### Crystals of space group R3m: band gaps

Here are 9 crystals of space group R3m. Their band gaps were calculated with HSE06 in VASP 6.6.1. Geometries come from an earlier relaxation with PBE. The mean atomic mass is not a computed result, it follows from the formula.

| crystal | mean atomic mass (u) | band gap (eV) |
|---|---|---|
| AlInSbAs | 84.6 | 0.6 |
| MgHgS2 | 72.3 | 1.7 |
| BaTiO3 | 46.6 | 4.0 |
| ScAlO3 | 24.0 | 5.9 |
| MgHfO3 | 50.2 | 3.3 |
| BaYbPI | 117.1 | 2.1 |
| CaTiO3 | 27.2 | 3.9 |
| Si2GeSn | 61.9 | 0.4 |
| Hg5Te4S | 154.5 | 0.0 |

Crystals with a higher mean atomic mass mostly have a smaller band gap. BaYbPI and Si2GeSn go against this: BaYbPI has the higher mean atomic mass (117.1 u vs 61.9 u), yet its band gap is larger (2.1 eV vs 0.4 eV). The largest band gap belongs to ScAlO3 (5.9 eV) and the smallest to Hg5Te4S (0.0 eV). Split the table: the 4 crystals that contain oxygen average 4.3 eV in band gap, the others 1.0 eV.